Results for films that contain tantalum: density of states near the Fermi level, work function and mean nearest-neighbour distance

The table below lists the density of states near the Fermi level, work function and mean nearest-neighbour distance of 8 films that contain tantalum, which I calculated with PBE in VASP.

```
crystal          crystal structure                     film  DOS within 0.2 eV of the Fermi level (states/eV per atom)  work function (eV)  mean nearest-neighbour distance (Å)
Ta2Nb4C3(10-10)                  –   8 Å, Ta at the surface                                                        1.0               3.679                                2.149
HfTaNbC3(110)                 I4mm                    6.8 Å                                                        0.2               3.374                                2.187
TiTa2Si6(001)                 C222                   13.2 Å                                                        0.6               4.129                                2.578
TaCo2Ag(110)               Heusler                    8.5 Å                                                        0.9               4.651                                2.496
HfTa2O6(10-10)               P-3m1                   12.6 Å                                                        0.4               3.133                                2.017
Ta2N(10-10)              CdI2 type                    8.1 Å                                                        0.6               4.010                                2.120
Ta2W7(001)                       –  14 Å, Ta at the surface                                                        0.9               4.096                                2.743
TaW(010)                      Imma                    4.6 Å                                                        1.2               4.534                                2.650
```

The smallest work function belonged to HfTa2O6(10-10) (3.133 eV) and the largest work function to TaCo2Ag(110) (4.651 eV). Crystals with a larger mean nearest-neighbour distance mostly had a larger work function as well. One exception was Ta2W7(001): its mean nearest-neighbour distance was larger than that of TaCo2Ag(110) (2.743 Å against 2.496 Å), yet its work function was smaller (4.096 eV against 4.651 eV). Another exception was HfTaNbC3(110). Its mean nearest-neighbour distance of 2.187 Å was larger than the 2.120 Å of Ta2N(10-10), but its work function, 3.374 eV, was smaller than the 4.010 eV of Ta2N(10-10).